Worked example: ionisation energy, electron affinity and band gap of films with (11-20) faces

We start from 10 films with (11-20) faces. For each of them the table gives the ionisation energy, electron affinity and band gap, calculated at the HSE06@PBE level with GPAW. We did not relax the structures again, since they had already been relaxed with PBEsol.

| crystal | crystal structure | film | ionisation energy (eV) | electron affinity (eV) | band gap (eV) |
|---|---|---|---|---|---|
| Cs2PtC2(11-20) | P-3m1 | 11.2 Å | 2.658 | 0.982 | 1.68 |
| Na2HCl(11-20) | R-3m | 3.7 Å | 5.644 | 1.204 | 4.44 |
| BaZrS3(11-20) | P3m1 | 8.9 Å | 4.948 | 2.256 | 2.69 |
| Na4HgP2(11-20) | R-3m | 7.5 Å | 3.940 | 2.818 | 1.12 |
| HfSiC2(11-20) | P3m1 | 8.2 Å | 4.015 | 2.875 | 1.14 |
| SiGe(11-20) | P3m1 | 5.9 Å, H-capped | 5.104 | 2.960 | 2.14 |
| GaAlN2(11-20) | – | 8 Å, Al at the surface | 6.587 | 3.163 | 3.42 |
| Si5Ge(11-20) | P3m1 | 7.8 Å, H-capped | 5.090 | 3.238 | 1.85 |
| CdS(11-20) | wurtzite | 12.4 Å | 6.732 | 4.151 | 2.58 |
| GaInN2(11-20) | P3m1 | 8.4 Å | 6.130 | 4.452 | 1.68 |

The electron affinity ranges from 0.982 eV for Cs2PtC2(11-20) to 4.452 eV for GaInN2(11-20). Compare the ionisation energy with the electron affinity: where one is higher, the other is usually larger too. Compare Na2HCl(11-20) with HfSiC2(11-20). Although Na2HCl(11-20) has the higher ionisation energy of the two (5.644 eV against 4.015 eV), its electron affinity of 1.204 eV is smaller than the 2.875 eV of HfSiC2(11-20).